# Computed shear modulus, elastic constant C12 and elastic constant C11 across crystals that contain caesium

The table below lists shear modulus, elastic constant C12 and elastic constant C11 for 15 crystals that contain caesium, all calculated with SevenNet-l3i5+D3(BJ) in SevenNet 0.13.0.

```
crystal     structure  shear modulus (GPa)  C12 (GPa)  C11 (GPa)
Cs2CdS2O6        R-3m                 16.3       39.1         78
CsRbCl2        P4/mmm                 10.5       15.3         31
CsRbF2         P4/mmm                  9.2       36.5         42
Cs3MgCl5       I4/mcm                  7.4        8.4         21
CsNaI2O8         R-3m                  6.8        8.5         28
Cs3CdCl5       I4/mcm                  6.7        7.3         19
CsN3           P4/mmm                  5.9        6.0         26
Cs2GeI3Cl3        R3m                  4.8       11.2         22
Cs2SnI3Cl3        R3m                  4.8        9.2         20
Cs2SnI4Br2     I4/mmm                  4.7        7.7         21
Cs2HfI3Cl3        R3m                  4.7        8.4         19
Cs3RbO2          R-3m                  4.4       12.0         25
Cs2PbI3Cl3        R3m                  3.9       10.9         19
Cs2SI3Br3         R3m                  3.0        9.1         16
CsKSI3Br3         R3m                  2.6       11.8         19
```

Mostly, the crystals with a higher elastic constant C11 also show a higher shear modulus. An exception shows up with Cs3RbO2, whose elastic constant C11 of 25 GPa is higher than that of Cs3CdCl5 (19 GPa). Its shear modulus, 4.4 GPa, is nonetheless lower than the 6.7 GPa of Cs3CdCl5.